The table below gives the minimum optical phonon frequency, mean nearest-neighbour distance and maximum zone-centre phonon frequency without LO shift for 8 crystals of space group P-6m2, all of them calculated with PBEsol in VASP 6.6.1.

| crystal | min. optical phonon at Γ (cm⁻¹) | mean nearest-neighbour distance (Å) | max. phonon at Γ, no LO shift (cm⁻¹) |
|---|---|---|---|
| Cs3BrCl2 | 34.78 | 3.48 | 144.43 |
| In3IBr2 | 37.20 | 3.27 | 116.14 |
| BaPtPb | 53.83 | 3.02 | 131.66 |
| PtRu9 | 51.52 | 2.62 | 276.47 |
| Na2AlBC2 | 112.50 | 2.13 | 949.13 |
| YGaIn2O6 | −44.54 | 2.08 | 681.77 |
| TiWC2 | 257.31 | 2.07 | 729.29 |
| CsCdHCO3 | −256.91 | 1.74 | 1420.32 |

The mean nearest-neighbour distance ranges from 1.74 Å for CsCdHCO3 to 3.48 Å for Cs3BrCl2. The maximum zone-centre phonon frequency without LO shift and the mean nearest-neighbour distance broadly run against each other in this table. A higher maximum zone-centre phonon frequency without LO shift usually comes with a smaller mean nearest-neighbour distance. I find a departure from this tendency in Cs3BrCl2 and In3IBr2. The maximum zone-centre phonon frequency without LO shift is 144.43 cm⁻¹ for Cs3BrCl2 and 116.14 cm⁻¹ for In3IBr2, so it is higher for Cs3BrCl2, yet the mean nearest-neighbour distance of Cs3BrCl2, 3.48 Å, is larger than the 3.27 Å of In3IBr2.

Negative values in the table of phonon frequencies stand for imaginary frequencies. Where they appear, the structure is not stable in the form considered here. I note that such calculations cannot tell whether each of these crystals can actually be made, and some exist only as hypothetical structures.